# Table of surface energy and work function for films that contain aluminium

We look at 10 films that contain aluminium in this table. The surface energy and work function were calculated with PBEsol, using VASP 6.6.1.

| crystal | crystal structure | film | surface energy (J/m²) | work function (eV) |
|---|---|---|---|---|
| SrAl2Si2(10-11) | P-3m1 | 9.7 Å | 0.655 | 3.607 |
| Al3Cu(111) | Cu3Au type | 11.2 Å | 0.928 | 4.010 |
| MgAl4(010) | P-1 | 14.1 Å | 0.990 | 4.025 |
| Al5Ga(100) | C2/m | 12.1 Å | 1.050 | 4.247 |
| Al3Ni2Au3(110) | P4mm | 4.6 Å | 1.088 | 4.716 |
| AlGaNiPd(110) | P4mm | 4.2 Å | 1.435 | 4.843 |
| Al4Co3(001) | C2/m | 9.0 Å | 1.875 | 4.300 |
| Al6CoNiRu4(010) | Cmmm | 6.2 Å | 2.457 | 4.898 |
| Al2CoRu(110) | P4/mmm | 10.3 Å | 2.470 | 4.885 |
| Al3NiRu(100) | I4mm | 9.2 Å | 2.506 | 4.136 |

The largest work function belongs to Al6CoNiRu4(010) (4.898 eV). The smallest work function belongs to SrAl2Si2(10-11) (3.607 eV). Crystals with a larger work function tend to have a higher surface energy as well. Compare AlGaNiPd(110) with Al3NiRu(100). The work function is 4.843 eV for AlGaNiPd(110) and 4.136 eV for Al3NiRu(100). By the tendency, you would expect the opposite of what we find: the surface energy of AlGaNiPd(110) is lower, 1.435 J/m² against 2.506 J/m². Among the crystals that contain nickel, 4 in all, the mean work function is 4.648 eV. Among the others it is 4.179 eV.